The bulk modulus, density and density of states near the Fermi level below were calculated for 8 crystals of four elements with PBEsol, using the unnamed plane-wave code.

| crystal | structure | bulk modulus (GPa) | density (g/cm³) | DOS within 0.2 eV of the Fermi level (states/eV per atom) |
|---|---|---|---|---|
| LuYB4C4 | P4/m | 189.8 | 6.065 | 0.2 |
| ZrNbTe2Se2 | P2/m | 31.6 | 6.678 | 0.6 |
| SrNb2PbO6 | P4/mmm | 192.3 | 7.323 | 0.3 |
| SrZnGaPt | R3m | 66.9 | 7.834 | 0.4 |
| VWSi3Ge | P4mm | 196.4 | 8.124 | 0.3 |
| TiAlBi2O6 | P4/mmm | 196.4 | 8.600 | 0.3 |
| AlCoCuRu | P4mm | 203.4 | 8.629 | 1.2 |
| TiAgRhRu | F-43m | 211.0 | 10.211 | 1.3 |

The bulk modulus is highest for TiAgRhRu, at 211.0 GPa, and lowest for ZrNbTe2Se2, at 31.6 GPa. The bulk modulus is mostly higher where the density is higher. ZrNbTe2Se2 and LuYB4C4 break the pattern. The density of ZrNbTe2Se2 is higher (6.678 g/cm³ against 6.065 g/cm³), but its bulk modulus is lower (31.6 GPa against 189.8 GPa).

Not all of these crystals are necessarily makeable, which these calculations cannot show. Some exist only on paper.